**Crystals that contain magnesium: volume per atom, minimum direct gap, density and formation energy**

The table below gives the volume per atom, minimum direct gap, density and formation energy for 10 crystals that contain magnesium. All numbers come from LDA calculations run in VASP.

```
crystal,structure,volume per atom (Å³),minimum direct gap (eV),density (g/cm³),formation energy (eV/atom)
LaMgScO4,I4mm,11.74,2.84,5.498,-3.3705
MgSe,rock salt,19.65,2.62,4.364,-1.2976
Li2MgSiSe3S,Cm,21.42,2.53,3.248,-1.0402
Mg5CdO6,Cm,12.20,1.95,3.742,-2.6511
Mg2ZrSnS2O4,I4/m,14.76,1.76,4.349,-1.9773
MgZn4CdS6,R3m,20.02,1.61,4.082,-0.9394
Mg5Te3Se2,R-3m,22.89,1.30,4.803,-0.9970
MgCdSn2O4,Pm,15.84,1.14,5.743,-1.7314
MgHgS2,R3m,23.32,0.68,5.146,-0.8745
MgCdPI,P3m1,29.31,0.33,4.172,-0.5172
```

The largest volume per atom in the table belongs to MgCdPI (29.31 Å³). The smallest volume per atom belongs to LaMgScO4 (11.74 Å³). In most cases, a larger volume per atom goes with a higher formation energy.

The trend does not hold for Li2MgSiSe3S and MgZn4CdS6. Li2MgSiSe3S has a volume per atom of 21.42 Å³, while MgZn4CdS6 has 20.02 Å³. However, Li2MgSiSe3S has a formation energy of −1.0402 eV/atom, which is lower than the −0.9394 eV/atom of MgZn4CdS6. A mean volume per atom of 13.63 Å³ is found for the 4 crystals that contain oxygen. The remaining crystals give a mean of 22.77 Å³.